## Record of distance to the site's neighbours and maximum gap near the Fermi level for antimony-doped crystals that contain germanium

For 9 antimony-doped crystals that contain germanium, the distance to the site's neighbours and maximum gap near the Fermi level were calculated with GFN1-xTB using tblite 0.8.0. The results are tabulated below.

| crystal | crystal structure | defect | mean distance to neighbours (Å) | max. gap near the Fermi level (eV) |
|---|---|---|---|---|
| Ge | P4_32_12 | Sb-doped, cell of 24 atoms | 2.70 | 0.35 |
| Si3Ge | R3m | Sb-doped, +4.5% biaxial strain in the (0001) plane, cell of 28 atoms | 2.68 | 0.23 |
| Si5Ge6Sn | C2 | Sb-doped, cell of 48 atoms | 2.67 | 0.31 |
| Si3Ge2 | R-3m | Sb-doped, cell of 30 atoms | 2.67 | 0.32 |
| SiGe | Cm | Sb-doped, cell of 36 atoms | 2.65 | 0.28 |
| Si5Ge3 | R3m | Sb-doped, cell of 32 atoms | 2.64 | 0.26 |
| SiGe2C3 | Cm | Sb-doped, cell of 36 atoms | 2.33 | 0.56 |
| Si4GeC5 | P3m1 | Sb-doped, cell of 40 atoms | 2.22 | 1.32 |
| Si5GeN8 | R-3m | Sb-doped, cell of 28 atoms | 2.17 | 0.22 |

Across these crystals, the distance to the site's neighbours showed no clear dependence on the maximum gap near the Fermi level. Of the crystals in the table, Sb-doped Si4GeC5 had the largest maximum gap near the Fermi level (1.32 eV) and Sb-doped Si5GeN8 the smallest maximum gap near the Fermi level (0.22 eV).